We calculate the change in volume per atom and distance to the site's neighbours of 10 zinc-doped crystals that contain silver with PBE, using the unnamed plane-wave code, and collect the results in the table below.

```
crystal        crystal structure                      defect  change in volume (%)  mean distance to neighbours (Å)
Al4CoAg                     R-3m  Zn-doped, cell of 24 atoms                   1.9                           2.6059
AlCu3Ag3Sn                    Pm  Zn-doped, cell of 32 atoms                   0.8                           2.8984
InAgSe2                    I-42d  Zn-doped, cell of 32 atoms                  −0.1                           2.5428
Ag3Br2Cl                   P-3m1  Zn-doped, cell of 24 atoms                  −0.3                           2.7568
NaSc2AgTe2Se2             P4/mmm  Zn-doped, cell of 32 atoms                  −0.4                           2.8037
Ag                           fcc  Zn-doped, cell of 27 atoms                  −0.5                           2.9067
In3Ag5                     P-3m1  Zn-doped, cell of 32 atoms                  −0.6                           2.9740
Ag8SnSe6                  Pmn2_1  Zn-doped, cell of 30 atoms                  −0.9                           2.4991
LiAgO                      P-42m  Zn-doped, cell of 24 atoms                  −1.5                           1.8200
Ag6SnSb                     Pmm2  Zn-doped, cell of 32 atoms                  −1.5                           2.9428
```

The distance to the site's neighbours of Zn-doped AlCu3Ag3Sn (2.8984 Å) is close to that of Zn-doped Ag6SnSb (2.9428 Å), while their changes in volume per atom differ clearly: 0.8 % against −1.5 %. Across the table, distance to the site's neighbours and change in volume per atom vary without a clear pattern between them.